# Crystals that contain tungsten compared by formation energy, density and volume per atom

Listed below are 10 crystals that contain tungsten together with their formation energy, density and volume per atom, as calculated in MACE at the MACE-MPA-0 level. Unlike the other columns, the mean atomic mass is fixed by the formula and was not computed.

```
crystal            mean atomic mass (u)  formation energy (eV/atom)  density (g/cm³)  volume per atom (Å³)
TaNbRuW (F-43m)                  139.69                       −0.13           14.179                 16.36
Ti3W4 (I4mm)                     125.57                        0.22           12.767                 16.33
NiW2 (fluorite)                  142.12                        0.78           14.960                 15.78
Ta6WSi7 (C2/m)                   104.72                       −0.10           11.046                 15.74
CoW3 (Cu3Au type)                152.61                        0.24           17.302                 14.65
TiCo8W3 (P-4m2)                   89.24                       −0.04           12.243                 12.10
CoWP (Pnma)                       91.25                       −0.46           12.662                 11.97
HfNb3WC5 (R3m)                    70.11                       −0.50           10.209                 11.40
TiTaWN3 (P-62c)                   75.78                       −0.90           12.026                 10.46
WN (WC type)                      98.92                       −0.26           16.698                  9.84
```

There is a tendency, rather than a strict rule, for a larger volume per atom to accompany a higher mean atomic mass. Compare Ti3W4 with CoW3. The volume per atom is 16.33 Å³ for Ti3W4 and 14.65 Å³ for CoW3, so Ti3W4 has the larger volume per atom, but its mean atomic mass is lower: 125.57 u against 152.61 u. A further exception is TiCo8W3, which has a larger volume per atom than WN (12.10 Å³ compared with 9.84 Å³) but a lower mean atomic mass (89.24 u compared with 98.92 u). Although NiW2 and Ta6WSi7 are almost matched in volume per atom (15.78 Å³ versus 15.74 Å³), they are well apart in mean atomic mass (142.12 u versus 104.72 u). Of the crystals listed, TaNbRuW has the largest volume per atom (16.36 Å³) and WN the smallest (9.84 Å³).